Computed formation energies of crystals of space group R-3m

Listed below are 12 crystals of space group R-3m together with their formation energies. These quantities were computed with PBEsol, and the calculations were run in ABINIT. The column for mean atomic mass is derived from the composition of each crystal rather than from the calculations.

| crystal | mean atomic mass (u) | formation energy (eV/atom) |
|---|---|---|
| Mg2Al3GaO8 | 23.4 | −2.8430 |
| HfSiO4 | 45.1 | −2.5739 |
| HfSnO4 | 60.2 | −2.5159 |
| HfGeO4 | 52.5 | −2.2874 |
| LiWO2 | 55.7 | −1.8427 |
| NaCoO2 | 28.5 | −1.3425 |
| Hf3Ge3N8 | 61.8 | −0.8280 |
| TiSn3S8 | 55.0 | −0.6098 |
| MgGeN2 | 31.2 | −0.5121 |
| ScGaIn2N4 | 50.0 | −0.4543 |
| AgSbTe2 | 121.2 | −0.0799 |
| SnB3 | 37.8 | 0.5316 |

No evident connection between the formation energy and the mean atomic mass can be discerned in these data. Among the crystals in the table, SnB3 has the highest formation energy, at 0.5316 eV/atom, and Mg2Al3GaO8 has the lowest formation energy, at −2.8430 eV/atom.